Band gap and mean nearest-neighbour distance calculated for crystals of space group I-4 that contain oxygen

We calculated the band gap and mean nearest-neighbour distance of 16 crystals of space group I-4 that contain oxygen with PBEsol, using GPAW, and collect the results in the table below.

```
crystal     band gap (eV)  mean nearest-neighbour distance (Å)
Zn4SiSnO8           1.726                                 1.84
HfZn4SiO8           2.384                                 1.83
BaSrHfTiO6          2.541                                 2.13
BaCdWMoO8           2.599                                 1.90
BaZrHfSnO6          2.642                                 2.20
HfTiGe2O8           2.651                                 1.84
GeSnO4              2.801                                 1.80
BSbO4               2.836                                 1.54
Ca2WTeO8            2.932                                 1.91
HfSi2SnO8           3.021                                 1.74
ZrHfTiSiO8          3.160                                 1.82
YTaGe2O8            3.340                                 1.85
BaMgZrHfO6          3.840                                 2.16
Sr2WMoO8            3.927                                 1.91
BaSrHfSnO6          4.039                                 2.19
AlAsO4              4.443                                 1.71
```

The mean nearest-neighbour distance and the band gap vary largely independently of one another in the present data. Among the crystals considered, BaZrHfSnO6 has the largest mean nearest-neighbour distance (2.20 Å), whereas BSbO4 has the smallest mean nearest-neighbour distance (1.54 Å). Zn4SiSnO8 and YTaGe2O8 have nearly the same mean nearest-neighbour distance (1.84 Å and 1.85 Å) but clearly different values of the band gap (1.726 eV and 3.340 eV).